## Point defects in crystals that contain oxygen: calculated change in volume per atom and distance to the site's neighbours

The change in volume per atom and distance to the site's neighbours of 13 point defects in crystals that contain oxygen have been calculated with PET-OMat-S+D3(BJ), using UPET. The results are collected in the following table.

<table>
<tr><th>crystal</th><th>crystal structure</th><th>defect</th><th>change in volume (%)</th><th>mean distance to neighbours (Å)</th></tr>
<tr><td>KSbO3</td><td>R-3</td><td>Ca-doped, cell of 40 atoms</td><td>-1.96</td><td>2.5869</td></tr>
<tr><td>MgO</td><td>rock salt</td><td>6.25% Bi</td><td>7.78</td><td>2.3506</td></tr>
<tr><td>CaO2</td><td>C2/c</td><td>5.56% Y</td><td>0.17</td><td>2.3403</td></tr>
<tr><td>ZrO2</td><td>P4_2/nmc</td><td>F-doped, cell of 24 atoms</td><td>-0.48</td><td>2.1704</td></tr>
<tr><td>LaGaO3</td><td>R-3c</td><td>Zn-doped, cell of 30 atoms</td><td>0.91</td><td>2.0601</td></tr>
<tr><td>Li2Ti6O13</td><td>C2/m</td><td>7.69% N</td><td>0.63</td><td>2.0342</td></tr>
<tr><td>ZnSnO3</td><td>R-3</td><td>Sb-doped, cell of 40 atoms</td><td>-0.22</td><td>2.0302</td></tr>
<tr><td>Ba2HfTiO6</td><td>Fm-3m</td><td>V-doped, cell of 40 atoms</td><td>-0.31</td><td>1.9884</td></tr>
<tr><td>ZnO</td><td>wurtzite</td><td>25% N</td><td>-0.57</td><td>1.9785</td></tr>
<tr><td>SrTiO3</td><td>cubic perovskite</td><td>Fe-doped, cell of 40 atoms</td><td>-0.25</td><td>1.9731</td></tr>
<tr><td>Al2O3</td><td>C2/m</td><td>8.33% F</td><td>0.76</td><td>1.9304</td></tr>
<tr><td>CaSiO3</td><td>cubic perovskite</td><td>H-doped, cell of 40 atoms</td><td>0.04</td><td>1.8623</td></tr>
<tr><td>In2Si2O7</td><td>C2/m</td><td>7.14% N</td><td>0.61</td><td>1.6730</td></tr>
</table>

The largest distance to the site's neighbours in the table is found for Ca-doped KSbO3 (2.5869 Å), the smallest for In2Si2O7 with 7.14% N (1.6730 Å). In this set, the distance to the site's neighbours and the change in volume per atom appear to be unrelated. A clear difference in change in volume per atom is found between MgO with 6.25% Bi (7.78 %) and CaO2 with 5.56% Y (0.17 %), despite a nearly identical distance to the site's neighbours of 2.3506 Å and 2.3403 Å.